**Table of maximum gap near the Fermi level and maximum atomic spin moment: point defects in crystals that contain oxygen**

The table below lists the maximum gap near the Fermi level and maximum atomic spin moment of 12 point defects in crystals that contain oxygen, all calculated with revPBE in GPAW 26.7.0. The crystal structures used here had previously been relaxed with PBEsol.

```json
[
  {"crystal": "ZnN2O6", "crystal structure": "Pa-3", "defect": "Ga-doped, cell of 36 atoms", "max. gap near the Fermi level (eV)": 3.27, "max. spin moment of an atom (μB)": 0.0},
  {"crystal": "MgZn4O5", "crystal structure": "Cm", "defect": "Zn vacancy (site 3 of 4), cell of 29 atoms", "max. gap near the Fermi level (eV)": 1.48, "max. spin moment of an atom (μB)": 0.2},
  {"crystal": "Si2GeSnO8", "crystal structure": "Cmmm", "defect": "Bi-doped, cell of 48 atoms", "max. gap near the Fermi level (eV)": 0.94, "max. spin moment of an atom (μB)": 0.2},
  {"crystal": "HfSO", "crystal structure": "P2_13", "defect": "As-doped, cell of 24 atoms", "max. gap near the Fermi level (eV)": 1.78, "max. spin moment of an atom (μB)": 0.2},
  {"crystal": "RbTaO3", "crystal structure": "C2/m", "defect": "8.33% N", "max. gap near the Fermi level (eV)": 2.30, "max. spin moment of an atom (μB)": 0.3},
  {"crystal": "ZnHgSeSO8", "crystal structure": "Pm", "defect": "N-doped, cell of 24 atoms", "max. gap near the Fermi level (eV)": 0.61, "max. spin moment of an atom (μB)": 0.3},
  {"crystal": "YTaO4", "crystal structure": "P2/c", "defect": "Ta interstitial, cell of 25 atoms", "max. gap near the Fermi level (eV)": 2.51, "max. spin moment of an atom (μB)": 0.3},
  {"crystal": "HfTi3O8", "crystal structure": "P2/m", "defect": "6.25% Cl", "max. gap near the Fermi level (eV)": 1.82, "max. spin moment of an atom (μB)": 0.3},
  {"crystal": "ScAl2GaO6", "crystal structure": "Cm", "defect": "Al vacancy (site 2 of 2), cell of 29 atoms", "max. gap near the Fermi level (eV)": 3.53, "max. spin moment of an atom (μB)": 0.4},
  {"crystal": "YAl3O6", "crystal structure": "R3", "defect": "Hf-doped, cell of 40 atoms", "max. gap near the Fermi level (eV)": 4.71, "max. spin moment of an atom (μB)": 0.5},
  {"crystal": "Zn3SO6", "crystal structure": "R3", "defect": "Cu-doped, cell of 40 atoms", "max. gap near the Fermi level (eV)": 0.99, "max. spin moment of an atom (μB)": 0.5},
  {"crystal": "Li2MnO2", "crystal structure": "P-3m1", "defect": "25% N", "max. gap near the Fermi level (eV)": 0.56, "max. spin moment of an atom (μB)": 4.3}
]
```

The maximum gaps near the Fermi level range from 0.56 eV for Li2MnO2 with 25% N to 4.71 eV for Hf-doped YAl3O6. No clear relation between the maximum gap near the Fermi level and the maximum atomic spin moment is apparent in this table. Splitting the table by whether the crystals contain sulfur gives mean maximum gaps near the Fermi level of 1.13 eV for those 3 and 2.35 eV for the rest.